**Density, shortest interatomic distance and minimum direct gap of crystals of space group R-3m**

The density, shortest interatomic distance and minimum direct gap of 10 crystals of space group R-3m are given below. Each value is a calculated result. The calculations used PBEsol in the unnamed code.

| crystal | density (g/cm³) | shortest distance (Å) | minimum direct gap (eV) |
|---|---|---|---|
| SrHfN2 | 8.73 | 2.245 | 0.7 |
| LuAgSe2 | 8.21 | 2.801 | 1.9 |
| RhAgO2 | 8.06 | 2.027 | 0.7 |
| CrAgO2 | 6.80 | 1.975 | 0.8 |
| CuCrO2 | 5.71 | 1.829 | 1.2 |
| Ga2O3 | 5.28 | 1.876 | 2.9 |
| KTlS2 | 5.14 | 2.729 | 1.0 |
| B6As | 3.62 | 1.726 | 2.6 |
| NaYS2 | 3.31 | 2.723 | 3.0 |
| B6P | 2.62 | 1.733 | 2.4 |

LuAgSe2 has a density of 8.21 g/cm³, and RhAgO2 one of 8.06 g/cm³. These are nearly equal. The minimum direct gap is 1.9 eV for LuAgSe2 but 0.7 eV for RhAgO2. Crystals with a higher density mostly have a smaller minimum direct gap. This is a tendency, not a strict rule.

LuAgSe2 and CrAgO2 go against this tendency. LuAgSe2 has the higher density, 8.21 g/cm³ against 6.80 g/cm³. Yet its minimum direct gap is larger, 1.9 eV against 0.8 eV. Another exception follows from Ga2O3 and B6P. For Ga2O3, the density is 5.28 g/cm³. For B6P, it is 2.62 g/cm³. So Ga2O3 has the higher density. The minimum direct gap of Ga2O3, however, is larger: 2.9 eV against 2.4 eV. Consider the 3 crystals that contain silver. On average their minimum direct gap is 1.1 eV. The other crystals average 2.0 eV.